The table below lists the bulk modulus, Poisson's ratio and shear modulus of 7 crystals that contain gallium, all calculated with GFN1-xTB in tblite.

```
crystal     structure  bulk modulus (GPa)  Poisson's ratio  shear modulus (GPa)
AlGa2AsP2      C222_1                  62            0.265                 34.4
Ga5InAs3P3       P31m                  66            0.285                 32.8
AlGa3SbP3        Amm2                  67            0.287                 33.4
AlGaInP3         Imm2                  72            0.298                 33.4
Ga3BAs4         P-43m                  69            0.300                 32.0
Ga2InBAs4        P3m1                  73            0.338                 26.4
YGa3In2N6        P31m                  81            0.376                 21.9
```

In this set, no crystal has a bulk modulus above that of YGa3In2N6 (81 GPa), and none has one below that of AlGa2AsP2 (62 GPa). On the whole, a higher Poisson's ratio goes with a higher bulk modulus in this table. A case that runs against it is Ga3BAs4, whose Poisson's ratio of 0.300 exceeds the 0.298 of AlGaInP3, while its bulk modulus of 69 GPa is lower than the value for AlGaInP3, 72 GPa. Of the crystals in the table, 4 contain phosphorus. Their mean bulk modulus is 67 GPa, compared with 74 GPa for all the others.